Band gap, ionisation energy and mean nearest-neighbour distance for a set of films with (110) faces that contain chlorine

Below are the band gap, ionisation energy and mean nearest-neighbour distance of 11 films with (110) faces that contain chlorine. They come from PBEsol calculations in Quantum ESPRESSO.

| crystal | crystal structure | film | band gap (eV) | ionisation energy (eV) | mean nearest-neighbour distance (Å) |
|---|---|---|---|---|---|
| SrCaPCl(110) | P4/mmm | 9.1 Å | 0.68 | 3.4 | 2.85 |
| Cu5Cl3F2(110) | – | 9 Å, F at the surface | 0.70 | 4.8 | 2.10 |
| Cu5Br2Cl3(110) | – | 9 Å, Br at the surface | 1.07 | 5.1 | 2.28 |
| CuCl(110) | – | 9 Å, Cl at the surface | 1.13 | 5.3 | 2.25 |
| NaAgCl2(110) | P4/mmm | 8.3 Å | 1.36 | 5.1 | 2.72 |
| AgCl(110) | rock salt | 3.8 Å | 1.72 | 6.1 | 2.54 |
| Rb2ICl(110) | P4/mmm | 11.7 Å | 3.59 | 5.2 | 3.42 |
| CaCl2(110) | fluorite | 11.7 Å | 4.39 | 6.2 | 2.79 |
| CsCl(110) | CsCl type | 17.2 Å | 4.54 | 5.5 | 3.48 |
| Li3Al3Cl2F10(110) | – | 9 Å, Cl at the surface | 5.26 | 8.2 | 1.77 |
| LiCl(110) | rock salt | 3.6 Å | 5.26 | 7.0 | 2.29 |

AgCl(110) and CaCl2(110) nearly match in ionisation energy: 6.1 eV against 6.2 eV. In band gap they do not: 1.72 eV against 4.39 eV. In most cases, a higher ionisation energy goes with a larger band gap. Compare CuCl(110) with NaAgCl2(110). The ionisation energy of CuCl(110) is higher, at 5.3 eV against 5.1 eV. But its band gap is smaller, at 1.13 eV against 1.36 eV. On average, the band gap is 0.97 eV for the 3 crystals that contain copper. For the rest, it is 3.35 eV.